# The maximum gap near the Fermi level and maximum atomic spin moment of point defects in crystals that contain silicon

Using r2SCAN+rVV10 in the unnamed plane-wave code, the maximum gap near the Fermi level and maximum atomic spin moment were calculated for 9 point defects in crystals that contain silicon, and these values make up the table below. The geometries were not relaxed as part of these calculations, but had been relaxed beforehand with PBEsol.

```
crystal       crystal structure                                      defect  max. gap near the Fermi level (eV)  max. spin moment of an atom (μB)
SiGeSnN4                     Cm  Ge vacancy (6-fold site), cell of 27 atoms                                0.92                              0.50
Ge2SiN4                      Pm   N vacancy (site 2 of 8), cell of 41 atoms                                1.07                              0.11
SiGeO4                       C2                   N-doped, cell of 36 atoms                                1.92                              0.54
Si2GeSnO8                    C2                  Sb-doped, cell of 48 atoms                                1.94                              0.21
Mg4Si2GeSnN8                 P1  Mg vacancy (site 2 of 4), cell of 31 atoms                                2.33                              0.39
ZnSi2SnO7                    C2                   B-doped, cell of 33 atoms                                2.90                              0.35
LuScSi2O7                    C2                   N-doped, cell of 33 atoms                                3.21                              0.51
Sc2Si2O7                   C2/m                Sc vacancy, cell of 32 atoms                                4.65                              0.46
SiO2                     P6_322                   B-doped, cell of 36 atoms                                5.63                              0.17
```

Comparing the maximum atomic spin moment with the maximum gap near the Fermi level, no clear relation between the two can be seen for these crystals. The 5 crystals that contain germanium have a mean maximum gap near the Fermi level of 1.64 eV, compared with 4.10 eV for the rest.